Table: distance to the site's neighbours and change in volume per atom of boron-doped crystals that contain oxygen

The table below lists the distance to the site's neighbours and change in volume per atom of 8 boron-doped crystals that contain oxygen, all calculated with MACE-MPA-0+D3(BJ) in MACE 0.3.16.

```
crystal    crystal structure                                                            defect  mean distance to neighbours (Å)  change in volume (%)
HfSiO4                 I-4m2  B-doped, +1% biaxial strain in the (001) plane, cell of 24 atoms                            1.474                -2.967
SiGeO4                   I-4                                         B-doped, cell of 30 atoms                            1.485                -5.339
ZrHfSi2O8              I-4m2                                         B-doped, cell of 48 atoms                            1.503                -1.329
Si2N2O                Cmc2_1                                         B-doped, cell of 30 atoms                            1.556                -3.444
SiO2                P4_2/mnm                                         B-doped, cell of 24 atoms                            1.932                 1.141
MgSiO3                  Cmcm                                         B-doped, cell of 60 atoms                            1.963                 1.164
GeO2                P4_2/mnm                                         B-doped, cell of 24 atoms                            1.985                -0.219
Mg2TiSiO6                 R3                                         B-doped, cell of 40 atoms                            2.129                 2.155
```

B-doped Mg2TiSiO6 came out with the largest change in volume per atom (2.155 %), while B-doped SiGeO4 had the smallest change in volume per atom (-5.339 %). A larger change in volume per atom tended to go with a larger distance to the site's neighbours in this table. One case ran the other way: B-doped HfSiO4, with the larger change in volume per atom (-2.967 % against -5.339 % for B-doped SiGeO4), had a distance to the site's neighbours of 1.474 Å, smaller than the 1.485 Å of B-doped SiGeO4.